# On the effective electron mass, effective hole mass, minimum direct gap and volume per atom of crystals of space group Cm

Here we turn to 12 crystals of space group Cm. Their effective electron mass, effective hole mass, minimum direct gap and volume per atom, as listed in the table, come from calculations with r2SCAN performed in VASP 6.6.1.

| crystal | electron mass (mₑ) | hole mass (mₑ) | minimum direct gap (eV) | volume per atom (Å³) |
|---|---|---|---|---|
| Zn2BeHg3Te6 | 0.05 | 0.13 | 0.520 | 30.922 |
| Al2GaInSb4 | 0.07 | 0.13 | 0.735 | 30.683 |
| Ge2TeS | 0.24 | 0.33 | 0.758 | 24.780 |
| Pb7Te3Se3S | 0.20 | 0.17 | 0.803 | 31.508 |
| Ge2Bi2S5 | 0.34 | 0.60 | 0.805 | 25.426 |
| Al2Ga2InSb5 | 0.05 | 0.12 | 0.826 | 30.325 |
| AlGa3InAs4P | 0.07 | 0.32 | 1.017 | 23.288 |
| ZnGe2SnN4 | 0.45 | 0.84 | 1.071 | 13.495 |
| Y2In3BN6 | 0.24 | 1.16 | 1.099 | 14.561 |
| Ga2Se2S | 0.20 | 0.82 | 1.184 | 24.055 |
| YSc2AlN4 | 0.31 | 0.51 | 1.730 | 11.625 |
| Y2AlGa3N6 | 0.30 | 1.26 | 2.189 | 13.126 |

Crystals with a larger effective electron mass tend to have a larger effective hole mass as well. A comparison of Ge2Bi2S5 with Y2In3BN6 runs the other way. With 0.34 mₑ against 0.24 mₑ, the effective electron mass of Ge2Bi2S5 is larger, while its effective hole mass, 0.60 mₑ against 1.16 mₑ, is smaller. A further exception is provided by Ge2TeS and Ga2Se2S. Although Ge2TeS has the larger effective electron mass (0.24 mₑ against 0.20 mₑ), its effective hole mass is smaller than that of Ga2Se2S (0.33 mₑ against 0.82 mₑ). A mean effective electron mass of 0.34 mₑ holds for the 3 crystals that contain germanium, and one of 0.17 mₑ for all other entries.

It should be kept in mind that calculations like these cannot tell whether all of the crystals can be made. Several exist only on paper.